This table contains lattice parameter b, volume per atom, electronic permittivity and static permittivity of 6 crystals of space group Cc that contain nitrogen. The values come from PBEsol calculations run in the unnamed plane-wave code.

\begin{tabular}{lrrrr}
\hline
crystal & b (Å) & volume per atom (Å³) & electronic relative permittivity & static relative permittivity \\
\hline
Si3Sn3N8 & 14.65 & 13.37 & 5.46 & 13.1 \\
HfSi3Ge2N8 & 14.21 & 12.12 & 5.03 & 9.8 \\
Si3Ge3N8 & 13.87 & 11.48 & 4.72 & 9.1 \\
ZrSi3Ge2N8 & 14.24 & 12.17 & 5.16 & 10.1 \\
Si3Ge2SnN8 & 14.13 & 12.06 & 4.90 & 9.9 \\
Si3GeSn2N8 & 14.34 & 12.71 & 5.12 & 11.0 \\
\hline
\end{tabular}

The order by volume per atom and the order by lattice parameter b are identical for all entries. Si3Sn3N8 has the largest lattice parameter b, at 14.65 Å. Si3Ge3N8 has the smallest, at 13.87 Å. Separating the 3 crystals that contain tin from the others gives mean lattice parameters b of 14.37 Å and 14.11 Å, respectively.